Point defects in crystals that contain aluminium and their calculated distance to the site's neighbours and substitution energy

Calculated distance to the site's neighbours and substitution energy for 10 point defects in crystals that contain aluminium are given in the table. The calculations used r2SCAN as implemented in VASP 6.6.1.

| crystal | crystal structure | defect | mean distance to neighbours (Å) | substitution energy (eV) |
|---|---|---|---|---|
| Nb2AlC | P6_3/mmc | Ga-doped, cell of 32 atoms | 2.9806 | 0.0 |
| Ti2AlN | P6_3/mmc | Ge-doped, cell of 32 atoms | 2.8822 | -0.1 |
| Al | I4/mmm | Be-doped, cell of 36 atoms | 2.7624 | 0.6 |
| Al4CuPt3 | R3 | Au-doped, cell of 32 atoms | 2.6534 | -0.1 |
| AlGa3P4 | P-4m2 | Sb-doped, cell of 32 atoms | 2.5546 | 1.1 |
| AlIn5As4P2 | Pmm2 | Zn-doped, cell of 24 atoms | 2.4456 | 0.7 |
| AlB2 | P6/mmm | Cu-doped, cell of 24 atoms | 2.3836 | 0.5 |
| AlGaAsP | P3m1 | Si-doped, cell of 32 atoms | 2.3554 | 1.6 |
| Al4GaP5 | Imm2 | Si-doped, cell of 30 atoms | 2.2799 | 2.1 |
| AlN | wurtzite | Nb-doped, cell of 48 atoms | 2.0994 | 4.0 |

Nb-doped AlN shows the smallest distance to the site's neighbours (2.0994 Å), and Ga-doped Nb2AlC the largest (2.9806 Å). Crystals with a larger distance to the site's neighbours tend to have a lower substitution energy, although the trend is not strict. An exception is Sb-doped AlGa3P4: its distance to the site's neighbours (2.5546 Å) is larger than that of Cu-doped AlB2 (2.3836 Å), yet its substitution energy (1.1 eV) is higher than that of Cu-doped AlB2 (0.5 eV).

Only neutral defects are considered here, and the energies assume exchange of atoms with the pure elements.